## Volume per atom and density, computed for crystals that contain selenium

Below you'll find the volume per atom and density of 12 crystals that contain selenium. Everything was calculated in VASP 6.6.1 at the PBE level. The mean atomic mass follows directly from the chemical formula, so no calculation was needed for it.

```
crystal    structure  volume per atom (Å³)  density (g/cm³)  mean atomic mass (u)
Mg2BeSeO2      P-4m2                 13.45              3.5                    28
ZnBe3Se       P4/mmm                 13.73              4.1                    34
H2Se          rutile                 14.13              3.2                    27
Ti2SeS        P4/mmm                 17.66              4.9                    52
Nb2PdSe4         P-1                 20.22              7.1                    87
AsSe2         P6/mmm                 20.60              6.3                    78
SiSnSeS2      P4/nmm                 21.91              4.4                    58
InSe2             P1                 24.48              6.2                    91
In3Se           P4mm                 26.13              6.7                   106
Te7Se          Fm-3m                 27.24              7.4                   122
CaSn3Se4       Pm-3m                 27.57              5.4                    89
Sr2TeSe         R-3m                 34.55              4.6                    95
```

In most cases, a crystal with a larger volume per atom also has a higher mean atomic mass. SiSnSeS2 and Nb2PdSe4 don't follow the trend. The volume per atom of SiSnSeS2 is 21.91 Å³, that of Nb2PdSe4 20.22 Å³, yet SiSnSeS2 has the lower mean atomic mass: 58 u against 87 u. There's a further exception with In3Se and CaSn3Se4. The volume per atom of CaSn3Se4 (27.57 Å³) is larger than that of In3Se (26.13 Å³), and yet the mean atomic mass of CaSn3Se4, 89 u, is lower than that of In3Se, 106 u. Sr2TeSe has the largest volume per atom here, 34.55 Å³. At the other end is Mg2BeSeO2, with 13.45 Å³.

With PBE, calculated volumes tend to be slightly too large, and so the densities are slightly too low.